A table of volume per atom and density of states near the Fermi level for crystals that contain silicon

Using VASP with rev-vdW-DF2, the volume per atom and density of states near the Fermi level of 10 crystals that contain silicon were calculated, and they are listed in the following table.

| crystal | structure | volume per atom (Å³) | DOS within 0.2 eV of the Fermi level (states/eV per atom) |
|---|---|---|---|
| InNiSi | I4mm | 16.251 | 0.534 |
| SiSn6C3 | R3m | 20.698 | 0.402 |
| Cr2SiPbO6 | P4mm | 12.386 | 0.370 |
| SiPbBiSb | R3m | 31.440 | 0.354 |
| MgAlSi | P4/nmm | 18.051 | 0.350 |
| Si2Ge2SnC | P3m1 | 18.408 | 0.270 |
| Si3SnC2 | P3m1 | 14.976 | 0.264 |
| Si2Sn3C3 | P3m1 | 16.733 | 0.189 |
| ZnSiP2 | R3m | 19.343 | 0.127 |
| Si4GeC3 | Pmm2 | 13.779 | 0.114 |

Among these crystals, the volume per atom is largest for SiPbBiSb (31.440 Å³) and smallest for Cr2SiPbO6 (12.386 Å³). No clear connection between the density of states near the Fermi level and the volume per atom can be seen in this table.